### Computed maximum gap near the Fermi level and defect formation energy for tantalum interstitials

The table below lists the maximum gap near the Fermi level and defect formation energy of 10 tantalum interstitials, all calculated with PBEsol in VASP 6.6.1.

```
crystal     crystal structure                             defect  max. gap near the Fermi level (eV)  defect formation energy (eV)
Li5TaO5                  C2/m  Ta interstitial, cell of 34 atoms                                1.54                          4.75
Ba2LaTaO6                C2/m  Ta interstitial, cell of 31 atoms                                1.63                          7.19
BaLi2Ta2O7             I4/mmm  Ta interstitial, cell of 25 atoms                                2.15                          2.33
LiTaO3                    R-3  Ta interstitial, cell of 41 atoms                                2.30                          3.48
LaYTa2O8                   P2  Ta interstitial, cell of 25 atoms                                2.32                          4.31
LuYTa2O8                   C2  Ta interstitial, cell of 25 atoms                                2.44                          4.55
YTaO4                    P2/c  Ta interstitial, cell of 25 atoms                                2.45                          4.37
LaLuTa2O8                  C2  Ta interstitial, cell of 25 atoms                                2.52                          4.55
LuScTa2O8                  P2  Ta interstitial, cell of 25 atoms                                2.74                          3.95
Li3TaO4                Pmn2_1  Ta interstitial, cell of 33 atoms                                2.94                          5.57
```

- The largest maximum gap near the Fermi level in the table belongs to the Ta interstitial in Li3TaO4 (2.94 eV). The smallest maximum gap near the Fermi level belongs to the Ta interstitial in Li5TaO5 (1.54 eV).
- There is no obvious link between maximum gap near the Fermi level and defect formation energy among these crystals.
- A mean maximum gap near the Fermi level of 2.57 eV applies to the 3 crystals that contain lutetium, against 2.19 eV for all other entries.

The defects here carry no charge. Energies are given for atoms exchanged with the pure elements.